This table records the calculated minimum direct gap, density and volume per atom for 12 crystals of three elements. All calculations were done with HSE06 in the unnamed code.

| crystal | minimum direct gap (eV) | density (g/cm³) | volume per atom (Å³) |
|---|---|---|---|
| MgHgS2 (Cm) | 2.043 | 5.0 | 24.221 |
| CaCuAs (P6_3/mmc) | 1.191 | 4.9 | 20.123 |
| Mg5CdS6 (C2/m) | 3.083 | 3.3 | 18.031 |
| IrGeP (Pmn2_1) | 1.098 | 10.4 | 15.689 |
| Ag2SeO4 (Fddd) | 2.555 | 5.5 | 15.340 |
| SrTa2O6 (P-31m) | 6.102 | 7.0 | 14.476 |
| HfCdN2 (P3m1) | 2.201 | 9.7 | 13.611 |
| Sr2TiO4 (I4/mmm) | 3.758 | 5.0 | 13.501 |
| HfTiO4 (I4_1md) | 4.230 | 7.0 | 11.431 |
| MgSnO3 (R-3) | 4.824 | 5.6 | 11.249 |
| TiSnO4 (I4_1md) | 3.476 | 5.7 | 11.172 |
| BeCN2 (I-42d) | 5.181 | 3.4 | 6.018 |

In this set, the volume per atom was largest for MgHgS2, with 24.221 Å³, and smallest for BeCN2, with 6.018 Å³. A larger volume per atom tended to go with a smaller minimum direct gap in this set. Against this tendency, SrTa2O6 had a larger volume per atom than TiSnO4 (14.476 Å³ against 11.172 Å³) but a minimum direct gap that was larger (6.102 eV against 3.476 eV). The 3 crystals that contain magnesium had a mean volume per atom of 17.834 Å³, against 13.485 Å³ for the remaining crystals.